Table of effective hole mass, volume per atom and minimum direct gap for crystals of three elements

For 7 crystals of three elements, the effective hole mass, volume per atom and minimum direct gap given here come from PBEsol calculations run in GPAW.

\begin{tabular}{lrrr}
\hline
crystal & hole mass (mₑ) & volume per atom (Å³) & minimum direct gap (eV) \\
\hline
Zr3Si3N8 (R-3m) & 0.63 & 10.817 & 1.47 \\
AlIn2N3 (R3) & 0.30 & 13.637 & 0.62 \\
Cd2PbS3 (P-3m1) & 0.47 & 21.416 & 1.23 \\
Mg2PbS3 (P-3m1) & 0.40 & 20.053 & 1.77 \\
KGaS2 (I-42d) & 0.74 & 25.010 & 2.50 \\
ZnCd2S3 (P3m1) & 0.31 & 22.745 & 1.14 \\
Cd4Se3S (Cm) & 0.19 & 27.127 & 0.61 \\
\hline
\end{tabular}

- The volume per atom ranges from 10.817 Å³ for Zr3Si3N8 to 27.127 Å³ for Cd4Se3S.
- No clear link between volume per atom and effective hole mass appears among these crystals.
- Averaged over the 3 crystals that contain cadmium, the volume per atom is 23.763 Å³, compared with 17.379 Å³ for the rest.